# Ionisation energy and band gap for sheets that contain nitrogen

We calculated the ionisation energy and band gap of 8 sheets that contain nitrogen with LDA, using GPAW 26.7.0. The values are collected below.

| crystal | form | ionisation energy (eV) | band gap (eV) |
|---|---|---|---|
| B3P2N | 2 layers | 4.68 | 0.184 |
| ZrHfI2N2 | single layer | 5.13 | 0.681 |
| B2PN | single layer | 4.98 | 1.559 |
| AlN | single layer | 5.63 | 3.004 |
| Al3BN4 | single layer | 5.65 | 3.044 |
| AlBN2 | single layer | 5.49 | 3.322 |
| AlB3N4 | single layer | 5.87 | 4.166 |
| BN | 2 layers | 6.12 | 4.328 |

The band gap is largest for BN and smallest for B3P2N, with values of 4.328 eV and 0.184 eV. The band gap and the ionisation energy tend to rise together: where the band gap is larger, the ionisation energy is usually higher. The tendency does not hold for B2PN and ZrHfI2N2. With a band gap of 1.559 eV against 0.681 eV, B2PN still has an ionisation energy of 4.98 eV, which is lower than the 5.13 eV of ZrHfI2N2.